**Calculated mean nearest-neighbour distance, formation energy and density of crystals that contain nickel**

None of the numbers below were measured. The mean nearest-neighbour distance, formation energy and density of these 12 crystals that contain nickel were calculated with r2SCAN+rVV10 in the unnamed plane-wave code. Unlike the other properties, the mean atomic mass needs no calculation beyond simple arithmetic, since it comes straight from the formula.

| crystal | mean nearest-neighbour distance (Å) | formation energy (eV/atom) | density (g/cm³) | mean atomic mass (u) |
|---|---|---|---|---|
| CoNiPdRuSi8 (R3m) | 2.3435 | −0.3314 | 5.48 | 46 |
| SrNiS3 (P6_3/mmc) | 2.4532 | −1.1064 | 4.05 | 48 |
| ZrNi6Si4 (P-6m2) | 2.2983 | −0.6856 | 7.02 | 51 |
| GaNi9Ge2 (P-3m1) | 2.4852 | −0.2736 | 9.41 | 62 |
| ZrNiGe2 (P4/nmm) | 2.5535 | −0.6210 | 7.66 | 74 |
| Ni3PtGe4 (Pm) | 2.3611 | −0.3310 | 9.84 | 83 |
| GaNi4Sn2Sb (I4/mmm) | 2.4874 | 0.1367 | 8.24 | 83 |
| NiSnSb (Pmn2_1) | 2.5404 | −0.1671 | 8.08 | 100 |
| Ta2Ni3 (P4/nmm) | 2.5675 | −0.2842 | 13.41 | 108 |
| NiPtGe (P4/nmm) | 2.3833 | −0.3822 | 13.45 | 109 |
| NiIrSn4 (P4/mmm) | 2.6979 | −0.2457 | 9.81 | 121 |
| Y4NiPt3Sb4 (P-43m) | 2.7852 | −1.2572 | 8.98 | 124 |

NiPtGe has the highest density in the table, at 13.45 g/cm³, and SrNiS3 the lowest, at 4.05 g/cm³. The mean atomic mass generally follows the density. Crystals with a higher density mostly show a higher mean atomic mass, even if not all of them do.

Compare GaNi9Ge2 with NiSnSb. GaNi9Ge2 has a higher density, 9.41 g/cm³ against 8.08 g/cm³, and still its mean atomic mass, at 62 u, is lower than that of NiSnSb, at 100 u. Despite its heavier atoms, NiSnSb falls behind GaNi9Ge2 in density. Each of its atoms occupies 20.500 Å³, against 10.932 Å³ in GaNi9Ge2, and since density is mean atomic mass divided by volume per atom, this is the whole story. A further case involves Ni3PtGe4 and Y4NiPt3Sb4: although Ni3PtGe4 has the higher density, 9.84 g/cm³ to the 8.98 g/cm³ of Y4NiPt3Sb4, the mean atomic mass of Ni3PtGe4 is lower, 83 u against 124 u. At first glance Y4NiPt3Sb4 should be the denser crystal, since its atoms are heavier than those of Ni3PtGe4. But each atom also has more space, 22.911 Å³ compared with 13.960 Å³. Because density is mean atomic mass over volume per atom, that larger volume is what puts Y4NiPt3Sb4 behind.